Comparing point defects in crystals that contain zinc by outward shift of the neighbours, maximum shift of a host atom and defect formation energy

Each of the 8 point defects in crystals that contain zinc in this table comes with its outward shift of the neighbours, maximum shift of a host atom and defect formation energy, as calculated with SevenNet-l3i5 in SevenNet.

| crystal | crystal structure | defect | mean outward shift of neighbours (Å) | max. shift of a host atom (Å) | defect formation energy (eV) |
|---|---|---|---|---|---|
| Mg2Zn3O5 | R3m | O vacancy (site 2 of 5), cell of 29 atoms | -0.22 | 0.23 | 4.01 |
| MgZn4O5 | R3m | O vacancy (site 2 of 5), cell of 29 atoms | -0.22 | 0.26 | 4.02 |
| ZnS | P6_3mc | Zn vacancy (site 2 of 2), cell of 31 atoms | -0.11 | 0.12 | 3.77 |
| Zn2SiGeN4 | Pc | N vacancy (site 2 of 4), cell of 31 atoms | -0.07 | 0.32 | 3.48 |
| Ti2ZnPd | P4/mmm | Zn-on-Ti antisite, +2% biaxial strain in the (001) plane, cell of 32 atoms | 0.01 | 0.20 | -0.18 |
| Mg3ZnO4 | R-3m | Zn-on-Mg antisite (site 2 of 2), cell of 32 atoms | 0.03 | 0.03 | 2.74 |
| ZnSnAsP | Cc | P vacancy, cell of 31 atoms | 0.04 | 0.47 | 1.37 |
| ZnRu2Ge | P4/mmm | Zn-on-Ge antisite, cell of 32 atoms | 0.05 | 0.08 | 0.54 |

Look down the table and a trend appears: crystals whose defect formation energy is higher usually have an outward shift of the neighbours that is smaller. Compare the P vacancy in ZnSnAsP with the Zn-on-Ti antisite in Ti2ZnPd. The P vacancy in ZnSnAsP has a higher defect formation energy, 1.37 eV against -0.18 eV, and still its outward shift of the neighbours, at 0.04 Å, is larger than that of the Zn-on-Ti antisite in Ti2ZnPd, at 0.01 Å. On average, the defect formation energy is 3.59 eV for the 3 crystals that contain oxygen and 1.80 eV for the others. The O vacancy in MgZn4O5 has the highest defect formation energy in the table, at 4.02 eV, and the Zn-on-Ti antisite in Ti2ZnPd the lowest, at -0.18 eV.